Here we look at 14 crystals of space group C2/m that contain bromine. Their band gap, density and volume per atom were calculated with PBE+D3(BJ), using VASP, and are given in the table.

\begin{tabular}{lrrr}
\hline
crystal & band gap (eV) & density (g/cm³) & volume per atom (Å³) \\
\hline
InSb2Se4Br & 0.95 & 5.803 & 26.97 \\
InBr3 & 2.40 & 4.675 & 31.48 \\
AlCuBr4 & 1.23 & 4.648 & 24.42 \\
LaNdBr4 & 0.00 & 5.845 & 28.54 \\
GaCuBr4 & 0.37 & 5.045 & 24.85 \\
YCBr & 0.00 & 4.719 & 21.21 \\
Sc2Bi2As3Br3 & 0.00 & 5.931 & 27.22 \\
BiBr3 & 2.69 & 5.233 & 35.59 \\
CaZnBr4 & 2.96 & 4.143 & 28.40 \\
ScAuBr4 & 0.74 & 5.305 & 29.30 \\
YBr3 & 3.61 & 3.960 & 34.45 \\
LiAsBr4 & 1.93 & 4.238 & 26.22 \\
InCuBr4 & 0.36 & 5.145 & 26.79 \\
InAuBr4 & 0.49 & 5.941 & 29.41 \\
\hline
\end{tabular}

In general, the band gap goes down as the density goes up, although not in every case. One case that goes against this is InSb2Se4Br compared with YCBr. With a density of 5.803 g/cm³ against 4.719 g/cm³, InSb2Se4Br has the higher density, but its band gap of 0.95 eV is larger than the 0.00 eV of YCBr. The band gap falls steadily along AlCuBr4 1.23 eV, GaCuBr4 0.37 eV, InCuBr4 0.36 eV, where one element moves down its group of the periodic table. Although InBr3 and YCBr are very close in density, at 4.675 g/cm³ and 4.719 g/cm³, their band gaps of 2.40 eV and 0.00 eV are far apart.

In general, PBE+D3(BJ) gives band gaps that are smaller than what is measured.